For 15 point defects in crystals that contain silver we calculated the maximum shift of a host atom and outward shift of the neighbours with PBE, using the unnamed code, and collected the results in the table below.

| crystal | crystal structure | defect | max. shift of a host atom (Å) | mean outward shift of neighbours (Å) |
|---|---|---|---|---|
| Cu3AgPt | R3m | Ag-on-Pt antisite, cell of 35 atoms | 0.03 | 0.017 |
| TaAgS3 | Cmcm | Ag-on-Ta antisite, cell of 30 atoms | 0.36 | 0.172 |
| In2Ag | I4/mcm | In-on-Ag antisite, cell of 24 atoms | 0.09 | 0.076 |
| AgI | I-4m2 | I vacancy, +3% biaxial strain in the (001) plane, cell of 31 atoms | 1.00 | 1.004 |
| Ag6SnSb | Pmm2 | Sb-on-Ag antisite (site 3 of 4), cell of 32 atoms | 0.22 | 0.080 |
| CuAg2Mo2 | I4mm | Ag-on-Cu antisite, cell of 25 atoms | 0.07 | 0.057 |
| Ag2O3 | Fdd2 | O vacancy (2-fold site), cell of 29 atoms | 0.16 | -0.132 |
| CuAg11Sn4 | Fmm2 | Sn vacancy (site 1 of 2), cell of 31 atoms | 0.11 | -0.057 |
| LaHf2AgO6 | Pmn2_1 | Hf vacancy, cell of 39 atoms | 1.08 | 0.148 |
| GaInAg9Bi | P3m1 | Ag vacancy (next to 8 Ag, 1 Bi, 1 Ga and 2 In), cell of 35 atoms | 0.19 | -0.043 |
| InAg3 | Cu3Au type | In-on-Ag antisite, cell of 32 atoms | 0.08 | 0.038 |
| AgO | P4_2/mmc | Ag vacancy, cell of 31 atoms | 0.25 | 0.241 |
| CaAg4Bi2 | R-3m | Ca-on-Bi antisite, cell of 28 atoms | 0.58 | 0.071 |
| Ba2NaCu2AgO4 | P-1 | Ag-on-Ba antisite, cell of 30 atoms | 0.66 | 0.132 |
| AlAgSb4O12 | P2/m | Sb vacancy (site 2 of 2), cell of 35 atoms | 0.39 | 0.152 |

As a rule, the maximum shift of a host atom is larger where the outward shift of the neighbours is larger. This is a tendency, not a strict law. Compare the Ag-on-Cu antisite in CuAg2Mo2 with the O vacancy in Ag2O3. Although the Ag-on-Cu antisite in CuAg2Mo2 has the larger outward shift of the neighbours (0.057 Å, against -0.132 Å), its maximum shift of a host atom of 0.07 Å is smaller than the 0.16 Å of the O vacancy in Ag2O3. The I vacancy in AgI has the largest outward shift of the neighbours in the table, at 1.004 Å. The smallest outward shift of the neighbours belongs to the O vacancy in Ag2O3, at -0.132 Å.